**Calculated elastic constant C33, transverse speed of sound and mean nearest-neighbour distance of crystals that contain silver**

We calculated the elastic constant C33, transverse speed of sound and mean nearest-neighbour distance of 10 crystals that contain silver with PBEsol. The calculations were run in VASP 6.6.1. The results are in the table.

```
crystal             C33 (GPa)  transverse speed of sound (km/s)  mean nearest-neighbour distance (Å)
CaAg2GeO4 (I-42m)      101.68                               1.3                                 1.96
AlAgCl4 (P-42c)         15.70                               1.0                                 2.22
ScAgS2 (P3m1)          126.07                               2.1                                 2.48
Ag3SCl (R3)             69.62                               1.5                                 2.51
Ag3SBr (R3)             69.08                               1.4                                 2.55
Ag2HgSnSe4 (I-42m)      63.85                               1.4                                 2.60
CuAg (WC type)         224.63                               2.0                                 2.69
AgPd2Sn2 (P3m1)        183.87                               1.9                                 2.69
BaAg2S2 (P-3m1)        104.52                               1.8                                 2.71
TiAlAg (I4mm)          165.11                               3.1                                 2.74
```

- There is a trend in the table. Crystals with a higher transverse speed of sound tend to have a higher elastic constant C33.
- An exception is ScAgS2. Its transverse speed of sound is higher than that of AgPd2Sn2, at 2.1 km/s against 1.9 km/s. Its elastic constant C33 is lower, though, at 126.07 GPa against 183.87 GPa.
- Of all the crystals, TiAlAg has the highest transverse speed of sound (3.1 km/s). AlAgCl4 has the lowest transverse speed of sound (1.0 km/s).